# Volume per atom, density and formation energy of crystals of space group P6/mmm

For 9 crystals of space group P6/mmm, the volume per atom, density and formation energy were calculated with PET-OMAD-S using UPET. The values are given below. The column with the mean atomic mass is derived from the formula, not from the calculated results.

| crystal | mean atomic mass (u) | volume per atom (Å³) | density (g/cm³) | formation energy (eV/atom) |
|---|---|---|---|---|
| SrAu5 | 178.75 | 20.63 | 14.4 | −0.43 |
| CaHg5 | 173.84 | 25.31 | 11.4 | −0.20 |
| SrAg5 | 104.50 | 20.82 | 8.3 | −0.17 |
| SrCu5 | 67.56 | 15.30 | 7.3 | −0.04 |
| AlB2 | 16.20 | 8.46 | 3.2 | −0.04 |
| Zn2Cd | 81.06 | 16.82 | 8.0 | 0.09 |
| CdCu5 | 71.69 | 13.53 | 8.8 | 0.09 |
| AgBi2 | 175.28 | 27.12 | 10.7 | 0.22 |
| AgPb2 | 174.09 | 26.56 | 10.9 | 0.28 |

Of all entries, AgBi2 has the largest volume per atom, at 27.12 Å³, while AlB2 has the smallest volume per atom, at 8.46 Å³. A larger volume per atom mostly goes together with a higher mean atomic mass in this table. An exception is found for CaHg5 and SrAu5: CaHg5 has the larger volume per atom of the two (25.31 Å³ against 20.63 Å³), yet its mean atomic mass is lower (173.84 u against 178.75 u).